Crystals that contain oxygen: band gaps

This table holds calculated band gaps for 10 crystals that contain oxygen. The method is HSE06@PBE, and the program is GPAW. The structures used here were relaxed with PBE in advance. The mean atomic mass is not a calculated result. It follows from the formula.

```
crystal	band gap (eV)	mean atomic mass (u)
Zr2HfGeO8 (P-4m2)	2.27	46.80
Ba2SrHf4SnO12 (I4/mmm)	4.68	69.35
LaAl2BiO6 (P4/mmm)	4.34	49.78
SrPb2TeO6 (Fm-3m)	3.54	72.56
Al4CdSnO8 (F-43m)	2.04	33.36
NaLiI6O16 (P-4)	4.32	43.64
LaY2AlO6 (Cm)	4.60	43.97
Al2O3 (Pbcn)	7.14	20.39
WMoO6 (P4mm)	1.78	46.97
LaOF (R-3m)	6.64	57.97
```

The band gap does not follow the mean atomic mass in any clear way. The largest band gap belongs to Al2O3 (7.14 eV), the smallest to WMoO6 (1.78 eV).